We consider 20 crystals that contain sulfur. For each of them, minimum optical phonon frequency, formation energy and bulk modulus were calculated with SevenNet-0+D3(BJ), using SevenNet.

| crystal | min. optical phonon at Γ (cm⁻¹) | formation energy (eV/atom) | bulk modulus (GPa) |
|---|---|---|---|
| Ga8Se7S (P3m1) | 11.47 | -0.593 | 26.04 |
| Ga6In2Se5S3 (P3m1) | 11.47 | -0.587 | 30.76 |
| GaInS2 (P6_3mc) | 17.40 | -0.637 | 33.44 |
| Ga4Te2SeS (P3m1) | 17.46 | -0.440 | 25.52 |
| Ga4TeSe2S (P3m1) | 17.97 | -0.521 | 28.13 |
| Ga3InS4 (P3m1) | 19.01 | -0.675 | 30.63 |
| GeSn3Se7S (Pm) | 19.13 | -0.389 | 24.61 |
| GaInS2 (P-6m2) | 25.47 | -0.641 | 37.05 |
| ZrTiSe2S2 (P3m1) | 27.02 | -1.361 | 45.50 |
| Bi3SbTe4S2 (Cm) | 30.62 | -0.294 | 42.15 |
| Bi4Se3S3 (C2/m) | 31.74 | -0.443 | 43.22 |
| Sb4Te2Se3S (Cm) | 31.88 | -0.264 | 38.60 |
| Ru2SnSeS2 (Pc) | 48.65 | -0.551 | 108.30 |
| PtSn2SeS5 (Cm) | 49.90 | -0.490 | 43.55 |
| ZrHf4S10 (C2/m) | 50.87 | -1.676 | 45.36 |
| PtSnSe2S2 (C2/m) | 53.17 | -0.392 | 34.59 |
| ZrHf2Se4S2 (Cm) | 54.35 | -1.461 | 36.79 |
| Hf3Se2S4 (Cm) | 56.94 | -1.588 | 43.29 |
| Ge4SN4O (Cm) | 96.21 | -0.437 | 63.63 |
| Si4SN4O (Cm) | 117.36 | -1.391 | 117.68 |

The minimum optical phonon frequency and the bulk modulus go roughly hand in hand here. A higher minimum optical phonon frequency generally comes with a higher bulk modulus. An example against the trend is ZrHf2Se4S2 compared with ZrTiSe2S2. With 54.35 cm⁻¹ against 27.02 cm⁻¹, ZrHf2Se4S2 has the higher minimum optical phonon frequency. Its bulk modulus, however, is lower: 36.79 GPa against 45.50 GPa. We now average the minimum optical phonon frequency over two groups. For the 7 crystals that contain gallium, the mean is 17.18 cm⁻¹. For all others it is 51.37 cm⁻¹.